# Crystals that contain yttrium: band gap and effective electron mass

The table below lists the band gap and effective electron mass of 8 crystals that contain yttrium. All values were calculated with PBEsol using Quantum ESPRESSO 7.5.

```json
[
  {"crystal": "YAl2InN4", "structure": "P4/mmm", "band gap (eV)": 0.92, "electron mass (mₑ)": 0.161},
  {"crystal": "YScIn2N4", "structure": "Pmm2", "band gap (eV)": 1.46, "electron mass (mₑ)": 0.232},
  {"crystal": "YInO3", "structure": "P3m1", "band gap (eV)": 2.00, "electron mass (mₑ)": 0.305},
  {"crystal": "Y2Sc2AlGaN6", "structure": "C2", "band gap (eV)": 0.71, "electron mass (mₑ)": 0.319},
  {"crystal": "YZnGaO4", "structure": "R3m", "band gap (eV)": 2.33, "electron mass (mₑ)": 0.343},
  {"crystal": "YAlO3", "structure": "cubic perovskite", "band gap (eV)": 2.82, "electron mass (mₑ)": 0.453},
  {"crystal": "YTlBr4", "structure": "Cmmm", "band gap (eV)": 2.76, "electron mass (mₑ)": 0.849},
  {"crystal": "La5YO9", "structure": "Cm", "band gap (eV)": 3.77, "electron mass (mₑ)": 1.309}
]
```

If we compare the band gap with the effective electron mass, we see a general tendency for a larger band gap to come with a larger effective electron mass. We should not read too much into this tendency. For YScIn2N4 the band gap is 1.46 eV and for Y2Sc2AlGaN6 it is 0.71 eV, so YScIn2N4 has the larger band gap. Its effective electron mass, however, is smaller, at 0.232 mₑ against 0.319 mₑ. Among the crystals, 3 contain nitrogen. Their mean band gap is 1.03 eV, against 2.74 eV for the other crystals. Of all the crystals listed, La5YO9 has the largest band gap, at 3.77 eV. The smallest band gap belongs to Y2Sc2AlGaN6, at 0.71 eV.